**Crystals that contain bismuth: volume per atom and density**

Calculations with PBEsol in GPAW supply the volume per atom and density of the 9 crystals that contain bismuth shown below. The mean atomic mass given in the table is determined by the composition alone and does not derive from the calculations.

```
crystal        structure  volume per atom (Å³)  density (g/cm³)  mean atomic mass (u)
Nb6BiSb             Pm-3                  18.3           10.096                 111.0
BiP                  R3m                  24.8            8.037                 120.0
BaSrBi2O6             Cm                  16.0            7.686                  73.9
KSrHfBiO6          F-43m                  14.1            7.179                  61.0
Ga2InBi2As         I-4m2                  30.4            6.803                 124.5
Ge2Bi2Te3SeS          Cm                  28.8            6.770                 117.5
Sr2AlBiO6         P4/mmm                  12.9            6.531                  50.7
Ge2BiSbTe2Se3         Cm                  27.9            6.403                 107.6
InBiS2             P-6m2                  27.7            5.817                  97.0
```

As a rule, the mean atomic mass and the volume per atom rise together in this table, although individual crystals may depart from this. Compare Nb6BiSb and InBiS2: the mean atomic mass is higher for Nb6BiSb (111.0 u against 97.0 u), whereas the volume per atom of Nb6BiSb is smaller (18.3 Å³ against 27.7 Å³). This does not follow the tendency. A further exception is found in BiP and Ge2BiSbTe2Se3: BiP has the higher mean atomic mass (120.0 u against 107.6 u), yet its volume per atom (24.8 Å³) is smaller than that of Ge2BiSbTe2Se3 (27.9 Å³). The 3 crystals that contain oxygen have a mean volume per atom of 14.3 Å³, while the remaining crystals have a mean of 26.3 Å³. The volume per atom ranges from 12.9 Å³ for Sr2AlBiO6 to 30.4 Å³ for Ga2InBi2As.